### Results: formation energy and mean nearest-neighbour distance of crystals of space group P2/m that contain silicon

For 13 crystals of space group P2/m that contain silicon, we calculated the formation energy and mean nearest-neighbour distance with r2SCAN in the unnamed code, and the results are collected below.

```
crystal      formation energy (eV/atom)  mean nearest-neighbour distance (Å)
Si3GeO8                          -2.594                               1.7850
ZrSiGe2O8                        -2.387                               1.8516
Si2GeSnO8                        -2.260                               1.8177
SiGe3O8                          -2.065                               1.8328
SiSn3O8                          -2.022                               1.9363
SiGeSn2O8                        -2.008                               1.8757
Ti4Si3Ge                         -0.515                               2.6141
Ti2SiGe                          -0.501                               2.6141
Hf4Si3Ge                         -0.456                               2.6951
NiIr2RuSi8                       -0.427                               2.3770
CoNiIrRuSi8                      -0.407                               2.3294
CoNi2RuSi8                       -0.378                               2.3164
Co2NiRuSi8                       -0.375                               2.3068
```

The formation energy ranges from -2.594 eV/atom for Si3GeO8 up to -0.375 eV/atom for Co2NiRuSi8. There is a general tendency here: where the formation energy is higher, the mean nearest-neighbour distance is usually larger as well. Comparing Co2NiRuSi8 and Ti4Si3Ge shows an exception. The formation energy is higher for Co2NiRuSi8 (-0.375 eV/atom) than for Ti4Si3Ge (-0.515 eV/atom). The mean nearest-neighbour distance, however, is smaller for Co2NiRuSi8 (2.3068 Å) than for Ti4Si3Ge (2.6141 Å). Calculations of this kind do not show whether all of these crystals can be made, and some of them exist only on paper.